### Lattice parameter a, Poisson's ratio and elastic constant C13 of crystals of space group P3m1 that contain carbon

14 crystals of space group P3m1 that contain carbon. Columns: lattice parameter a, Poisson's ratio and elastic constant C13. Values calculated with MACE-MPA-0, run in MACE.

```
crystal       a (Å)  Poisson's ratio  C13 (GPa)
SrZrCO       3.7397           0.3848       73.4
TiMoC        3.0227           0.3654      168.7
ZrTaC        3.2015           0.3599       89.4
Ta2NbVC2N2   2.9825           0.3522      168.9
HfTiMo2CN3   2.9712           0.3416      201.7
TaWMo2C4     2.9204           0.3282      266.4
TaW2Mo3C6    2.9054           0.3195      270.1
HfV5CN5      2.9165           0.3168      222.5
HfTaC        3.1862           0.3161       88.0
HfVC         3.1176           0.3142       86.5
ZrNbWC3      3.1816           0.2888      258.1
Ti3Al2W3C4   3.0457           0.2655      157.8
Hf3Ta3Al2C4  3.2005           0.2408      110.5
Hf2TiC2N     3.2048           0.2176      135.0
```

SrZrCO has the largest lattice parameter a in the table, 3.7397 Å. TaW2Mo3C6 has the smallest, 2.9054 Å. In most rows a larger lattice parameter a goes with a lower elastic constant C13.

Hf2TiC2N vs HfVC: the lattice parameter a of Hf2TiC2N is larger (3.2048 Å vs 3.1176 Å), its elastic constant C13 higher (135.0 GPa vs 86.5 GPa). Contrary to the trend. HfTaC and ZrNbWC3: nearly equal lattice parameter a (3.1862 Å, 3.1816 Å), clearly different elastic constant C13 (88.0 GPa, 258.1 GPa). 3 crystals contain zirconium. Their mean lattice parameter a is 3.3743 Å, against 3.0430 Å for the rest.